Calculated minimum direct gap, ionisation energy and electron affinity of films with (110) faces

The table below lists the minimum direct gap, ionisation energy and electron affinity of 14 films with (110) faces, which I calculated with HSE06@PBE in GPAW. These values rest on structures that had already been relaxed, using r2SCAN rather than the present method.

| crystal | crystal structure | film | minimum direct gap (eV) | ionisation energy (eV) | electron affinity (eV) |
|---|---|---|---|---|---|
| Ba2MgSO6(110) | Fm-3m | 8.2 Å | 2.9 | 6.22 | 3.33 |
| ZrSeS(110) | Imma | 8.0 Å | 1.5 | 6.12 | 4.62 |
| SiC(110) | zinc blende | 7.7 Å, H-capped | 3.1 | 5.69 | 2.67 |
| CdHgS2(110) | Pmn2_1 | 14.6 Å | 1.7 | 6.34 | 4.65 |
| TaRhO4(110) | I4_1md | 4.7 Å | 2.8 | 8.28 | 5.57 |
| SrCl2(110) | fluorite | 22.0 Å | 5.9 | 7.15 | 1.28 |
| K2NaAlF6(110) | Fm-3m | 8.6 Å | 7.4 | 9.29 | 1.87 |
| CdSnP2(110) | I-42d | 4.2 Å | 2.1 | 5.97 | 3.94 |
| LuPO4(110) | I4_1/amd | 9.6 Å | 6.5 | 8.83 | 2.35 |
| AlSb(110) | zinc blende | 6.6 Å | 1.1 | 5.25 | 4.61 |
| C(110) | diamond | 13.8 Å, H-capped | 2.7 | 3.53 | 0.81 |
| SrCaOsH6(110) | F-43m | 10.4 Å | 3.1 | 4.76 | 1.70 |
| GaP(110) | zinc blende | 13.6 Å | 2.4 | 5.74 | 4.10 |
| GaAgSe2(110) | I-42d | 8.4 Å | 2.4 | 6.40 | 4.03 |

- Of the crystals in the table, K2NaAlF6(110) has the largest minimum direct gap (7.4 eV) and AlSb(110) the smallest (1.1 eV).
- On the whole, crystals with a larger electron affinity have a smaller minimum direct gap, though the rule is not strict.
- I would point to TaRhO4(110) and CdSnP2(110) as a case that goes against this. Although TaRhO4(110) has the larger electron affinity (5.57 eV, compared with 3.94 eV), its minimum direct gap (2.8 eV) is larger than that of CdSnP2(110) (2.1 eV).